For 7 crystals that contain potassium I calculated the effective electron mass and minimum direct gap with AM05, running the calculations in Quantum ESPRESSO. The results are in the table that follows.

```
crystal    structure  electron mass (mₑ)  minimum direct gap (eV)
KLaTi2O6       Fm-3m                0.55                    1.820
KLaZr2O6       Fm-3m                2.43                    2.543
KZnAs          P-6m2                0.05                    0.430
KZnP           P-6m2                0.14                    0.985
K2TlBiCl6      Fm-3m                0.29                    1.972
KN3             R-3m                1.13                    4.613
KLaHf2O6       Fm-3m                3.23                    2.714
```

A larger minimum direct gap usually goes with a larger effective electron mass here. The tendency does not hold for K2TlBiCl6 and KLaTi2O6. The minimum direct gap of K2TlBiCl6 is 1.972 eV and that of KLaTi2O6 is 1.820 eV, but the effective electron mass of K2TlBiCl6, 0.29 mₑ, is smaller than the 0.55 mₑ of KLaTi2O6.

The largest minimum direct gap in the table belongs to KN3, at 4.613 eV, and the smallest to KZnAs, at 0.430 eV. For KLaTi2O6 1.820 eV, KLaZr2O6 2.543 eV, KLaHf2O6 2.714 eV, where one element is replaced by the next heavier member of its group, the minimum direct gap goes up every time.